Computed ionisation energy, surface energy and band gap in a set of films that contain indium

This table holds calculated ionisation energy, surface energy and band gap for 8 films that contain indium. The method was PBE, and the program Quantum ESPRESSO.

| crystal | crystal structure | film | ionisation energy (eV) | surface energy (J/m²) | band gap (eV) |
|---|---|---|---|---|---|
| AlIn4As2P3(11-20) | R3m | 4.2 Å | 5.388 | 0.45 | 1.802 |
| Al2GaIn2P5(010) | Cm | 8.0 Å | 5.479 | 0.70 | 1.420 |
| In5Sb2As2P(11-20) | R3m | 4.5 Å | 5.024 | 0.31 | 1.330 |
| InAlN2(010) | Pmc2_1 | 5.8 Å | 5.113 | 1.34 | 1.099 |
| AgInTe2(11-20) | R3m | 9.3 Å | 5.014 | 0.17 | 0.568 |
| In2TeS(100) | Pmn2_1 | 6.4 Å | 5.347 | 0.28 | 0.461 |
| Al2In3SbAs4(11-20) | R3m | 6.5 Å | 5.011 | 0.48 | 0.439 |
| ScAlInN3(11-20) | P3m1 | 9.4 Å | 4.506 | 1.83 | 0.374 |

Of all entries, Al2GaIn2P5(010) has the highest ionisation energy (5.479 eV) and ScAlInN3(11-20) the lowest (4.506 eV). The data show that a higher ionisation energy is usually found alongside a larger band gap.

Against the tendency, In5Sb2As2P(11-20) shows a larger band gap than In2TeS(100) (1.330 eV against 0.461 eV) together with a lower ionisation energy (5.024 eV against 5.347 eV). Averaged over the 3 crystals that contain phosphorus, the ionisation energy is 5.297 eV, against 4.998 eV for the remaining crystals.